Films with (0001) faces: band gap and electron affinity

The table lists the band gap and electron affinity of 8 films with (0001) faces, which we calculate with WC in SIESTA.

```
crystal	crystal structure	film	band gap (eV)	electron affinity (eV)
Y3AlO6(0001)	–	10 Å, Al at the surface	4.1	2.3
Y3GaO6(0001)	–	10 Å, Ga at the surface	3.9	2.6
Y2O3(0001)	–	10 Å, Y at the surface	3.1	0.5
GeO2(0001)	P3_121	9.4 Å	2.6	5.5
Si3N4(0001)	P6_3/m	5.9 Å	2.2	4.0
In2O3(0001)	R-3c	9.7 Å	1.4	5.6
Ga2Se3(0001)	R-3c	8.8 Å	0.5	5.5
Rh2O3(0001)	R-3c	9.4 Å	0.4	4.5
```

Crystals with a larger electron affinity mostly have a smaller band gap. In2O3(0001) and Rh2O3(0001) run against this tendency: In2O3(0001) has the larger electron affinity of the two (5.6 eV against 4.5 eV), yet its band gap, 1.4 eV, is larger than that of Rh2O3(0001), 0.4 eV.

Averaged over the 3 crystals that contain yttrium, the band gap comes to 3.7 eV, against 1.4 eV for the rest. The table places Y3AlO6(0001) at the top in band gap, with 4.1 eV, and Rh2O3(0001) at the bottom, with 0.4 eV.